For each of 15 films that contain germanium, the band gap, ionisation energy and electron affinity were calculated with PBE+D3(BJ) using VASP 6.6.1 and are given in the table below. Before these calculations, all structures had been relaxed with PBE.

| crystal | crystal structure | film | band gap (eV) | ionisation energy (eV) | electron affinity (eV) |
|---|---|---|---|---|---|
| GeO2(0001) | P3_221 | 5.8 Å | 2.02 | 8.181 | 6.156 |
| SiGeO4(100) | Cmmm | 12.3 Å | 2.58 | 8.030 | 5.454 |
| GeSnO4(001) | P2/c | 10.1 Å | 0.73 | 7.371 | 6.638 |
| Ge2N2O(010) | Cmc2_1 | 5.8 Å | 1.42 | 6.405 | 4.987 |
| Ge3N4(0001) | P6_3/m | 4.7 Å | 0.41 | 6.096 | 5.687 |
| ZnGeP2(110) | I-42d | 3.9 Å | 1.32 | 5.704 | 4.383 |
| Si3GeC2(100) | Imm2 | 9.7 Å | 0.55 | 5.236 | 4.688 |
| SnGeSiC(11-20) | P3m1 | 3.8 Å | 0.75 | 4.733 | 3.988 |
| SiGe2C(11-20) | P3m1 | 7.2 Å | 0.21 | 4.703 | 4.495 |
| Ge2SnPb(11-20) | P3m1 | 4.5 Å | 0.37 | 4.588 | 4.214 |
| Si2Ge2SnC(010) | Cm | 7.4 Å | 0.30 | 4.578 | 4.277 |
| Ge5Sn5H4(110) | – | 11 Å, H-capped, H at the surface | 0.33 | 4.471 | 4.142 |
| Si2GeSn3(010) | Imm2 | 8.6 Å, H-capped | 0.18 | 4.248 | 4.067 |
| Al8SiGeC4(11-20) | – | 7 Å, Ge at the surface | 0.27 | 4.173 | 3.901 |
| SrCaGe(001) | Pnma | 18.4 Å | 0.15 | 2.522 | 2.372 |

Crystals with a higher ionisation energy mostly have a larger band gap as well. Ge3N4(0001) departs from the tendency relative to SnGeSiC(11-20): a higher ionisation energy (6.096 eV against 4.733 eV) with a smaller band gap (0.41 eV against 0.75 eV).

Likewise, SiGe2C(11-20) and Ge5Sn5H4(110) do not follow the tendency: although the ionisation energy of SiGe2C(11-20) (4.703 eV) is higher than that of Ge5Sn5H4(110) (4.471 eV), the band gap of SiGe2C(11-20) (0.21 eV) is smaller than that of Ge5Sn5H4(110) (0.33 eV). The band gap is largest for SiGeO4(100), at 2.58 eV, and smallest for SrCaGe(001), at 0.15 eV.